Calculated density and mean nearest-neighbour distance of crystals of space group P3m1 that contain iodine

14 crystals of space group P3m1 that contain iodine listed. Their density and mean nearest-neighbour distance were calculated with r2SCAN+rVV10, run in VASP 6.6.1. Mean atomic mass was taken from the chemical formula. No calculation involved.

| crystal | density (g/cm³) | mean atomic mass (u) | mean nearest-neighbour distance (Å) |
|---|---|---|---|
| Ag2PbBiI | 8.19 | 152 | 2.932 |
| Ag2PbAsI | 7.57 | 125 | 2.743 |
| Ag2PbSbI | 7.50 | 134 | 2.863 |
| Ag2PbPI | 7.32 | 116 | 2.671 |
| HfPI | 6.80 | 112 | 2.681 |
| BiTeI | 6.65 | 154 | 3.120 |
| PbI2 | 5.98 | 154 | 3.241 |
| PbIBr | 5.95 | 138 | 3.105 |
| SbTeI | 5.70 | 125 | 3.059 |
| AsTeI | 5.70 | 110 | 2.882 |
| Cd2AsI | 5.33 | 107 | 2.673 |
| PTeI | 5.30 | 95 | 2.790 |
| SnPI | 5.20 | 92 | 2.766 |
| Mg2IBr3 | 4.05 | 69 | 2.722 |

Mean nearest-neighbour distance runs from 2.671 Å for Ag2PbPI up to 3.241 Å for PbI2. Mean nearest-neighbour distance and mean atomic mass tend to rise together here. There are exceptions. SnPI is an exception with respect to Ag2PbPI. Its mean nearest-neighbour distance is larger (2.766 Å against 2.671 Å), but its mean atomic mass is lower (92 u against 116 u). A further exception is AsTeI versus Ag2PbAsI. AsTeI has mean nearest-neighbour distance 2.882 Å and mean atomic mass 110 u. Ag2PbAsI has mean nearest-neighbour distance 2.743 Å and mean atomic mass 125 u. The larger mean nearest-neighbour distance goes with the lower mean atomic mass here too. One element changes down a group: PTeI 2.790 Å, AsTeI 2.882 Å, SbTeI 3.059 Å, BiTeI 3.120 Å. Mean nearest-neighbour distance rises at each step.